**Films that contain aluminium and their computed maximum atomic spin moment and mean nearest-neighbour distance**

I calculated the maximum atomic spin moment and mean nearest-neighbour distance of 9 films that contain aluminium with PBEsol, using VASP 6.6.1, and put the results in the table below.

```json
[
  {"crystal": "AlCoCu(110)", "crystal structure": "half-Heusler", "film": "7.7 Å", "max. spin moment of an atom (μB)": 1.67, "mean nearest-neighbour distance (Å)": 2.3479},
  {"crystal": "AlCoNi(11-20)", "crystal structure": "P3m1", "film": "3.9 Å", "max. spin moment of an atom (μB)": 1.55, "mean nearest-neighbour distance (Å)": 2.3568},
  {"crystal": "Al2CoCu3(11-20)", "crystal structure": "R-3m", "film": "3.9 Å", "max. spin moment of an atom (μB)": 1.15, "mean nearest-neighbour distance (Å)": 2.4029},
  {"crystal": "MnAlNi2(110)", "crystal structure": "Heusler", "film": "6.1 Å", "max. spin moment of an atom (μB)": 3.56, "mean nearest-neighbour distance (Å)": 2.4264},
  {"crystal": "MnAl2Co(110)", "crystal structure": "P4/mmm", "film": "4.0 Å", "max. spin moment of an atom (μB)": 2.84, "mean nearest-neighbour distance (Å)": 2.4508},
  {"crystal": "AlFe2Ni3(110)", "crystal structure": "–", "film": "10 Å, Al at the surface", "max. spin moment of an atom (μB)": 2.49, "mean nearest-neighbour distance (Å)": 2.4533},
  {"crystal": "AlCo2Pt(110)", "crystal structure": "Pmmm", "film": "8.5 Å", "max. spin moment of an atom (μB)": 1.46, "mean nearest-neighbour distance (Å)": 2.4871},
  {"crystal": "Al2CoAg(110)", "crystal structure": "P4/mmm", "film": "4.0 Å", "max. spin moment of an atom (μB)": 0.51, "mean nearest-neighbour distance (Å)": 2.5057},
  {"crystal": "MnAlCdCu(110)", "crystal structure": "P4mm", "film": "4.0 Å", "max. spin moment of an atom (μB)": 3.31, "mean nearest-neighbour distance (Å)": 2.5860}
]
```

- Of all the entries, MnAlNi2(110) comes out with the largest maximum atomic spin moment (3.56 μB), while the smallest maximum atomic spin moment belongs to Al2CoAg(110) (0.51 μB).
- The maximum atomic spin moment tells you little about the mean nearest-neighbour distance in this table. I don't see a consistent pattern.
- Taking only the 3 crystals that contain manganese, the average maximum atomic spin moment is 3.24 μB. The remaining crystals average 1.47 μB.